Films with (11-20) faces and their work function and density of states near the Fermi level

Listed here are 11 films with (11-20) faces together with their work function and density of states near the Fermi level, each value having been calculated at the PBEsol level in GPAW 26.7.0.

```
crystal	crystal structure	film	work function (eV)	DOS within 0.2 eV of the Fermi level (states/eV per atom)
Li3Y2(11-20)	–	8 Å, Y at the surface	3.13	1.5
LuZrHf2(11-20)	P-6m2	8.1 Å	3.16	1.2
LuMg(11-20)	–	10 Å, Lu at the surface	3.31	1.4
BaTl2(11-20)	P6_3/mmc	10.5 Å	3.58	0.8
Lu2ScB6(11-20)	–	10 Å, Sc at the surface	3.76	0.5
ZrWC2(11-20)	–	9 Å, W at the surface	3.89	0.5
HfAs(11-20)	P6_3/mmc	5.6 Å	4.15	0.4
AlCu(11-20)	–	8 Å, Al at the surface	4.18	0.4
CuAu2Pd3(11-20)	–	8 Å, Cu at the surface	4.83	0.9
PtTe(11-20)	R-3m	7.9 Å	4.84	0.5
MoB2(11-20)	R-3m	4.5 Å	4.97	0.3
```

The density of states near the Fermi level is highest for Li3Y2(11-20), with 1.5 states/eV per atom, and lowest for MoB2(11-20), with 0.3 states/eV per atom. As a rule, those crystals whose work function is larger have a density of states near the Fermi level that is lower. Not every pair follows the trend. CuAu2Pd3(11-20), whose work function is larger than that of Lu2ScB6(11-20) (4.83 eV versus 3.76 eV), has a density of states near the Fermi level of 0.9 states/eV per atom, which is higher than the 0.5 states/eV per atom found for Lu2ScB6(11-20). The same irregularity appears in the comparison of PtTe(11-20) with HfAs(11-20), where PtTe(11-20) combines the larger work function (4.84 eV, against 4.15 eV) with a density of states near the Fermi level that is higher (0.5 states/eV per atom, against 0.4 states/eV per atom). For the 3 crystals that contain lutetium, the density of states near the Fermi level averages 1.0 states/eV per atom. The other crystals have a mean value of 0.7 states/eV per atom.